**Results: maximum zone-centre phonon frequency without LO shift, lattice parameter a and formation energy for crystals of space group I4_1/amd that contain nitrogen**

This table holds the maximum zone-centre phonon frequency without LO shift, lattice parameter a and formation energy of 12 crystals of space group I4_1/amd that contain nitrogen, calculated with PET-OMAD-S in UPET 0.3.1.

| crystal | max. phonon at Γ, no LO shift (cm⁻¹) | a (Å) | formation energy (eV/atom) |
|---|---|---|---|
| BaLi4N2 | 677 | 3.816 | -0.4565 |
| NbSiN2 | 695 | 4.307 | -0.5507 |
| ScInN2 | 512 | 4.587 | -0.9127 |
| HfZnN2 | 557 | 4.356 | -1.0554 |
| Ti2N | 655 | 4.104 | -1.4785 |
| TiTaN2 | 582 | 4.297 | -1.5626 |
| HfNbN2 | 563 | 4.441 | -1.5667 |
| ZrNbN2 | 548 | 4.469 | -1.5735 |
| MgHfN2 | 557 | 4.407 | -1.6127 |
| CaHfN2 | 545 | 4.620 | -1.6469 |
| YScN2 | 491 | 4.689 | -1.9281 |
| ZrHfN2 | 530 | 4.523 | -1.9606 |

Sorting by formation energy roughly reverses the order by lattice parameter a, since higher formation energies tend to come with smaller lattice parameters a. ScInN2 and MgHfN2 go against this. ScInN2 has the higher formation energy of the two, -0.9127 eV/atom compared with -1.6127 eV/atom, but its lattice parameter a, 4.587 Å, is larger than the 4.407 Å of MgHfN2. Likewise, NbSiN2 does not follow the trend when set against Ti2N: with -0.5507 eV/atom its formation energy is higher than the -1.4785 eV/atom of Ti2N, and still its lattice parameter a is larger (4.307 Å vs. 4.104 Å). The formation energy ranges from -1.9606 eV/atom for ZrHfN2 to -0.4565 eV/atom for BaLi4N2.